# Films that contain lead and their minimum direct gap, ionisation energy and electron affinity

The table lists minimum direct gap, ionisation energy and electron affinity for 11 films that contain lead. All values were calculated with PBE in CP2K 2026.2. Before these calculations, all structures had been relaxed with PBEsol.

| crystal | crystal structure | film | minimum direct gap (eV) | ionisation energy (eV) | electron affinity (eV) |
|---|---|---|---|---|---|
| PbI2(001) | rutile | 7.1 Å | 1.67 | 5.69 | 4.052 |
| SrPbF4(11-20) | R-3m | 6.2 Å | 4.59 | 5.64 | 1.235 |
| CdPbSe2(100) | Pmn2_1 | 8.1 Å | 1.33 | 5.18 | 3.952 |
| Pb5Se3S2(100) | I4/mmm | 4.3 Å | 1.68 | 4.72 | 3.186 |
| Pb5TeSe2S2(11-20) | R-3m | 8.6 Å | 1.15 | 4.65 | 3.526 |
| GePb2C(11-20) | R3m | 4.0 Å | 0.52 | 4.49 | 4.007 |
| Pb4TeSe2S(110) | P4mm | 9.2 Å | 0.53 | 4.36 | 3.869 |
| PbHCl(11-20) | P6_3/mmc | 7.8 Å | 0.96 | 4.35 | 3.398 |
| SnPbTeSe(11-20) | R3m | 6.6 Å | 0.58 | 4.31 | 3.971 |
| Pb2Bi2Te5(010) | Cm | 6.3 Å | 1.03 | 4.19 | 3.208 |
| CdPb3Te4(100) | C2/m | 14.6 Å | 0.84 | 4.11 | 3.299 |

On the whole, ionisation energy follows minimum direct gap: where the minimum direct gap is larger, the ionisation energy tends to be higher. Compare Pb2Bi2Te5(010) with GePb2C(11-20). Pb2Bi2Te5(010) has the larger minimum direct gap, 1.03 eV against 0.52 eV, and still its ionisation energy of 4.19 eV is lower than the 4.49 eV of GePb2C(11-20). PbI2(001) and CdPb3Te4(100) mark the two ends of the range in ionisation energy, with 5.69 eV and 4.11 eV.